## Lattice parameter a and Debye temperature of crystals of space group Pm that contain copper

For 8 crystals of space group Pm that contain copper I ran EAM calculations in LAMMPS to get the lattice parameter a and Debye temperature. The values are in the table.

\begin{tabular}{lrr}
\hline
crystal & a (Å) & elastic Debye temperature (K) \\
\hline
Al2Ni2Cu3Ag3 & 4.65 & 265.77 \\
Al2Co3Ni2Cu3 & 4.47 & 345.16 \\
Al2Ni2CuAg5 & 4.86 & 277.86 \\
Co3NiCu4 & 5.06 & 398.09 \\
CoCuAu2Pd2 & 4.79 & 244.18 \\
Cu3AgPt2 & 4.60 & 247.04 \\
AlCu2Ag & 4.78 & 283.74 \\
AlNiCu2Ag & 4.67 & 279.96 \\
\hline
\end{tabular}

Sorting by the lattice parameter a does not bring the Debye temperature into any recognisable order. I get the smallest lattice parameter a for Al2Co3Ni2Cu3 (4.47 Å) and the largest lattice parameter a for Co3NiCu4 (5.06 Å).